# Results for crystals that contain oxygen: band gaps

The table below lists the band gaps of 6 crystals that contain oxygen, as calculated with PBE+D3(BJ) in ABINIT 10.8.3. The mean atomic mass is not a calculated result. It follows directly from the chemical formula.

| crystal | structure | band gap (eV) | mean atomic mass (u) |
|---|---|---|---|
| Al2CO | R3m | 0.0 | 20.49 |
| CaSO4 | F-43m | 5.0 | 22.69 |
| KClO3 | R3m | 5.0 | 24.51 |
| RbClO3 | R3m | 5.2 | 33.78 |
| CsClO3 | R3m | 5.3 | 43.27 |
| AlHO2 | Pnnm | 6.2 | 15.00 |

The largest band gap in this set belongs to AlHO2 (6.2 eV), and the smallest band gap belongs to Al2CO (0.0 eV). No clear connection between the mean atomic mass and the band gap can be seen in these results. With one element stepping down its group through KClO3 5.0 eV, RbClO3 5.2 eV, CsClO3 5.3 eV, the band gap rises from each member to the next.